## Calculated change in volume per atom and distance to the site's neighbours of point defects in crystals that contain aluminium

Listed below are the change in volume per atom and distance to the site's neighbours of 15 point defects in crystals that contain aluminium, as calculated with PBEsol in VASP 6.6.1.

<table>
<tr><th>crystal</th><th>crystal structure</th><th>defect</th><th>change in volume (%)</th><th>mean distance to neighbours (Å)</th></tr>
<tr><td>NbAl5</td><td>R-3c</td><td>Zr-doped, cell of 36 atoms</td><td>1.341</td><td>2.88</td></tr>
<tr><td>AlGa2Sb2P</td><td>P3m1</td><td>Pb-doped, cell of 24 atoms</td><td>2.916</td><td>2.86</td></tr>
<tr><td>Al6Ag</td><td>C2/m</td><td>Zn-doped, cell of 28 atoms</td><td>-0.710</td><td>2.83</td></tr>
<tr><td>AlGaBi2</td><td>P-4m2</td><td>Ge-doped, cell of 32 atoms</td><td>0.479</td><td>2.78</td></tr>
<tr><td>TiAl4Cu</td><td>I4/mmm</td><td>Au-doped, cell of 24 atoms</td><td>1.579</td><td>2.70</td></tr>
<tr><td>AlGaIn2Sb4</td><td>R3m</td><td>Si-doped, cell of 32 atoms</td><td>0.385</td><td>2.67</td></tr>
<tr><td>Al3Co</td><td>Cu3Au type</td><td>Si-doped, cell of 32 atoms</td><td>-0.538</td><td>2.63</td></tr>
<tr><td>Al5As4P</td><td>I-4m2</td><td>Sn-doped, cell of 50 atoms</td><td>0.492</td><td>2.60</td></tr>
<tr><td>Al3Ga3AsP5</td><td>P3m1</td><td>5% Si</td><td>0.365</td><td>2.40</td></tr>
<tr><td>InAlN2</td><td>P3m1</td><td>12.5% Si, +1.6% biaxial strain in the (0001) plane</td><td>5.268</td><td>2.35</td></tr>
<tr><td>GaAlN2</td><td>R3m</td><td>Pb-doped, cell of 28 atoms</td><td>4.665</td><td>2.26</td></tr>
<tr><td>Sc3AlN4</td><td>Cmmm</td><td>12.5% C</td><td>1.538</td><td>2.21</td></tr>
<tr><td>AlIn3AsN3</td><td>Pm</td><td>8.33% Sn, +2.4% biaxial strain in the (100) plane</td><td>0.456</td><td>2.15</td></tr>
<tr><td>Mg3Al2O6</td><td>R3m</td><td>5.56% N</td><td>0.815</td><td>1.97</td></tr>
<tr><td>Al2GaIn5N8</td><td>Cm</td><td>20% Ge</td><td>-2.332</td><td>1.97</td></tr>
</table>

When the crystals are compared by change in volume per atom, no consistent pattern in the distance to the site's neighbours emerges. Averaged over the 5 crystals that contain nitrogen, the distance to the site's neighbours is 2.19 Å. For the other crystals, the average is 2.63 Å.